This table covers distance to the site's neighbours and change in volume per atom for 15 cadmium-doped crystals that contain sulfur. The numbers come from calculations. They were run in UPET 0.3.1 with PET-OMat-S.

| crystal | crystal structure | defect | mean distance to neighbours (Å) | change in volume (%) |
|---|---|---|---|---|
| La2SO2 | P-3m1 | Cd-doped, cell of 30 atoms | 2.4897 | -0.71 |
| TlS | I4/mcm | Cd-doped, cell of 32 atoms | 2.6034 | -0.90 |
| CuAgS | Pnma | Cd-doped, cell of 24 atoms | 2.5757 | 3.81 |
| Ga2S3 | P6_1 | Cd-doped, cell of 30 atoms | 2.5540 | 1.88 |
| Li2S | antifluorite | Cd-doped, cell of 48 atoms | 2.5473 | 1.81 |
| Cu3SbS4 | I-42m | Cd-doped, cell of 32 atoms | 2.5418 | 2.81 |
| NaMo3S3 | P6_3/m | Cd-doped, cell of 28 atoms | 3.3402 | -0.55 |
| In4SeS5 | C2 | Cd-doped, cell of 40 atoms | 2.7405 | 0.09 |
| AuPS4 | I-4 | Cd-doped, cell of 24 atoms | 2.5767 | 4.05 |
| ZnCu2GeS4 | I-42m | Cd-doped, cell of 40 atoms | 2.5482 | 1.29 |
| GaInS3 | R32 | Cd-doped, cell of 30 atoms | 2.6986 | 0.24 |
| ZnS | R3m | Cd-doped, cell of 36 atoms | 2.5256 | 1.46 |
| AlCuS2 | I-42d | Cd-doped, cell of 32 atoms | 2.5260 | 2.39 |
| Zn2SeS | P3m1 | Cd-doped, cell of 36 atoms | 2.5900 | 1.41 |
| NaLi2AgS2 | P-4m2 | Cd-doped, cell of 24 atoms | 2.7662 | 3.08 |

Compare the change in volume per atom with the distance to the site's neighbours. No clear pattern appears.